Calculated values of maximum atomic spin moments are given for 8 crystals that contain antimony. The calculations used r2SCAN in VASP 6.6.1. All structures were relaxed with PBE+U before these calculations. Unlike the other columns, the mean atomic mass comes from the formula alone.

| crystal | mean atomic mass (u) | max. spin moment of an atom (μB) |
|---|---|---|
| Mn2Bi3Sb3O14 (R-3m) | 60.28 | 4.5 |
| Cd4Fe6SbO12 (Fmm2) | 47.76 | 3.9 |
| RbCrSbO4 (R-3) | 46.17 | 2.9 |
| VSbO3F (P2_1/c) | 39.95 | 1.1 |
| ScCo2SbO6 (R3) | 38.06 | 2.6 |
| MnSbPO5 (C2/m) | 35.96 | 4.6 |
| Ni4B3SbO10 (Cm) | 30.50 | 1.7 |
| Li6Mn5SbO12 (C2/m) | 26.25 | 4.5 |

The maximum atomic spin moment of MnSbPO5 is the largest in the table, at 4.6 μB, and that of VSbO3F the smallest, at 1.1 μB. The maximum atomic spin moment does not follow the mean atomic mass in any clear way here. Averaged over the 3 crystals that contain manganese, the maximum atomic spin moment is 4.5 μB. The remaining crystals average 2.4 μB.